The table below lists the longitudinal speed of sound, Poisson's ratio and shear modulus of 15 crystals that contain silicon. All values were calculated with PET-OMat-S using UPET 0.3.1.

| crystal | longitudinal speed of sound (km/s) | Poisson's ratio | shear modulus (GPa) |
|---|---|---|---|
| NiPdSi4 (R-3m) | 5.82 | 0.3877 | 32.1 |
| CoPd5Si2Ge (Amm2) | 4.87 | 0.3679 | 45.7 |
| HfCoPdSi2 (Cmme) | 5.39 | 0.3169 | 70.9 |
| Pd3PtSi2Ge2 (Cmc2_1) | 4.69 | 0.3354 | 50.9 |
| TaV2SiC2 (P3m1) | 7.01 | 0.2453 | 134.6 |
| Ti3Co3Si2Ge (P-6) | 6.82 | 0.2810 | 89.0 |
| Ni6Si5Ge (Pmm2) | 5.99 | 0.3592 | 52.1 |
| ZrNiRuSi2 (I-4m2) | 6.36 | 0.3013 | 79.9 |
| Ti3CoPt2Si2Ge (Amm2) | 5.54 | 0.3042 | 78.5 |
| CoPt6IrSi8 (Cm) | 4.99 | 0.3122 | 78.8 |
| Zr2TiPdSi4 (Pm) | 5.97 | 0.3348 | 50.5 |
| Nb3CoNi4Si4 (Pm) | 6.53 | 0.3099 | 85.1 |
| Ru2W3Si10 (C2/m) | 6.50 | 0.2400 | 122.1 |
| WSiGe2O8 (C2) | 2.93 | -0.0262 | 17.0 |
| Co2Ni2PdSi10 (Imm2) | 6.28 | 0.3771 | 39.4 |

Among the crystals in the table, TaV2SiC2 has the highest shear modulus (134.6 GPa), and WSiGe2O8 has the lowest shear modulus (17.0 GPa). There is a tendency in the table for the longitudinal speed of sound to be higher where the shear modulus is higher. CoPt6IrSi8 and Co2Ni2PdSi10 are one example that goes against this tendency. CoPt6IrSi8 has the higher shear modulus (78.8 GPa against 39.4 GPa), but its longitudinal speed of sound is lower: 4.99 km/s against 6.28 km/s. If we take the 6 crystals that contain palladium, their mean shear modulus is 48.2 GPa. For the remaining crystals it is 81.9 GPa.